## Calculation record: layer spacing, mean nearest-neighbour distance and ionisation energy of sheets that contain hafnium

Calculations with r2SCAN+D3(BJ) in GPAW 26.7.0 gave the layer spacing, mean nearest-neighbour distance and ionisation energy of 12 sheets that contain hafnium, which the table reports.

| crystal | form | layer spacing (Å) | mean nearest-neighbour distance (Å) | ionisation energy (eV) |
|---|---|---|---|---|
| Hf3TiS8 | 2 layers | 5.858 | 2.49 | 6.55 |
| HfS2 | 2 layers | 5.899 | 2.54 | 6.70 |
| HfSnS4 | 2 layers | 5.951 | 2.55 | 6.93 |
| ZrHfS4 | 2 layers | 5.885 | 2.55 | 6.73 |
| Hf3SeS5 | 2 layers | 5.984 | 2.55 | 6.53 |
| Hf2SeS3 | 2 layers | 6.012 | 2.56 | 6.35 |
| HfSeS | turned 180°, Se over Hf | 6.147 | 2.58 | 6.10 |
| Hf2Se3S | 2 layers | 6.174 | 2.60 | 6.01 |
| Hf3Se5S | 2 layers | 6.199 | 2.61 | 5.99 |
| Hf3Te2Se2S2 | 2 layers | 6.475 | 2.63 | 4.99 |
| HfSe2 | 3 layers | 6.231 | 2.67 | 5.87 |
| HfTeSe | 3 layers | 6.529 | 2.74 | 4.93 |

- The ionisation energy is highest for HfSnS4, at 6.93 eV, and lowest for HfTeSe, at 4.93 eV.
- Across the table, the layer spacing mostly decreases as the ionisation energy increases.
- HfSnS4 and Hf3TiS8 depart from this tendency. The ionisation energy of HfSnS4 is higher (6.93 eV against 6.55 eV), but its layer spacing is larger (5.951 Å against 5.858 Å).
- Averaged over the 8 crystals that contain selenium, the ionisation energy is 5.85 eV. For the remaining crystals it is 6.73 eV.